Below are minimum direct gaps of 7 crystals that contain tin, calculated with PBEsol+U using VASP 6.6.1. Before these calculations, all structures had been relaxed with PBEsol. The mean atomic mass is not a calculated result. It follows from the formula.

| crystal | minimum direct gap (eV) | mean atomic mass (u) |
|---|---|---|
| TiSnPb2O6 (P4/mmm) | 2.316 | 67.7 |
| AlCuSn2P4 (I-4) | 0.846 | 56.5 |
| HfSnO4 (P-4m2) | 2.003 | 60.2 |
| TiSnPb2O6 (P4mm) | 2.272 | 67.7 |
| Sr2TiSnO6 (I4/m) | 3.262 | 43.8 |
| InCuSn2P4 (I-4) | 0.407 | 67.5 |
| HfSnO4 (P2_1/m) | 3.037 | 60.2 |

The minimum direct gap is largest for Sr2TiSnO6 and smallest for InCuSn2P4, at 3.262 eV and 0.407 eV respectively. In this table, mean atomic mass and minimum direct gap show no clear relation. For the 3 entries that contain titanium, the mean minimum direct gap comes to 2.617 eV, while the rest come to 1.573 eV.